# Calculated distance to the site's neighbours and change in volume per atom of point defects in crystals that contain tellurium

For 8 point defects in crystals that contain tellurium, the table lists the distance to the site's neighbours and change in volume per atom as computed with PET-OMAD-S. I ran all calculations in UPET 0.3.1.

| crystal | crystal structure | defect | mean distance to neighbours (Å) | change in volume (%) |
|---|---|---|---|---|
| Mg3ZnTe2S2 | Cmm2 | Br-doped, cell of 32 atoms | 2.928 | 2.6 |
| Zn5TeSe4 | R3m | Ga-doped, cell of 30 atoms | 2.467 | 1.0 |
| Hg2TeS | R3m | I-doped, cell of 28 atoms | 3.039 | 0.6 |
| ZnTe | P6_422 | 8.33% Bi | 2.659 | 0.6 |
| Sn3Pb3Te4Se2 | C2/m | 11.1% In | 3.083 | -0.3 |
| Cu2HgSnTe4 | I-42m | Li-doped, cell of 40 atoms | 2.705 | -1.1 |
| Lu8Te | P-62m | W-doped, cell of 27 atoms | 3.352 | -2.0 |
| Zn2Be3Cd2Te7 | R3m | 14.3% As | 2.425 | -3.7 |

Within this table, the change in volume per atom and the distance to the site's neighbours appear to be unrelated. The distance to the site's neighbours ranges from 2.425 Å for Zn2Be3Cd2Te7 with 14.3% As to 3.352 Å for W-doped Lu8Te. I find a mean distance to the site's neighbours of 2.620 Å for the 4 crystals that contain zinc, and of 3.045 Å for all others.